### Change in volume per atom and distance to the site's neighbours for a set of point defects in crystals that contain magnesium

The following table collects calculated values of the change in volume per atom and distance to the site's neighbours for 8 point defects in crystals that contain magnesium. Each value was obtained with PET-OMAD-S, as implemented in UPET.

```
crystal     crystal structure                                         defect  change in volume (%)  mean distance to neighbours (Å)
MgCd                     Pmma                     Hg-doped, cell of 32 atoms                  -0.1                           3.0815
MgCd3Se2S2               Cmm2                     In-doped, cell of 32 atoms                   1.2                           2.5562
Sr4LiMg                  I422                     In-doped, cell of 24 atoms                  -0.5                           3.5228
MgAl3                    Cmmm                     Ga-doped, cell of 32 atoms                  -0.6                           2.8856
MgPbSeS                   R3m                     As-doped, cell of 28 atoms                   0.7                           2.7652
MgMoN2               P6_3/mmc                     In-doped, cell of 32 atoms                   2.6                           2.2148
LiMg2Pt                  R-3m  25% Pd, +2% biaxial strain in the (111) plane                   0.3                           2.8213
Mg4SiSnO8               F-43m                     Cd-doped, cell of 28 atoms                   3.0                           2.2410
```

- The change in volume per atom ranges from -0.6 % for Ga-doped MgAl3 to 3.0 % for Cd-doped Mg4SiSnO8.
- The change in volume per atom and the distance to the site's neighbours tend to move in opposite directions.
- The tendency does not hold for Hg-doped MgCd and Ga-doped MgAl3. Of the two, Hg-doped MgCd has the larger change in volume per atom, at -0.1 % compared with -0.6 %. Its distance to the site's neighbours, however, is larger: 3.0815 Å compared with 2.8856 Å.